For 11 crystals that contain manganese, we calculate the maximum atomic spin moments with LDA, running the calculations in GPAW, and collect the results in the table below. The formula alone fixes the mean atomic mass, so this column is not a computed result.

| crystal | max. spin moment of an atom (μB) | mean atomic mass (u) |
|---|---|---|
| Mn2P2O7 (P2_1/c) | 4.4 | 26 |
| MnZnTe2 (Pnnm) | 2.7 | 94 |
| MnAuSb (P4/nmm) | 2.6 | 125 |
| CaMnO3 (cubic perovskite) | 2.4 | 29 |
| MnZn2Ni (P4/mmm) | 2.4 | 61 |
| CaMnSO2 (P4/mmm) | 2.2 | 32 |
| MnMoO4 (Cmmm) | 2.2 | 36 |
| MnHO2 (P2_1/c) | 1.9 | 22 |
| Mn6GaInC2 (Fm-3m) | 1.2 | 54 |
| Mn3GaN (Pm-3m) | 0.9 | 50 |
| MnGa4 (Im-3m) | 0.2 | 67 |

The largest maximum atomic spin moment belongs to Mn2P2O7 (4.4 μB) and the smallest to MnGa4 (0.2 μB). This set of crystals reveals no clear connection between the maximum atomic spin moment and the mean atomic mass. Among the crystals, 3 contain gallium. Their mean maximum atomic spin moment is 0.8 μB, against 2.6 μB for all the others.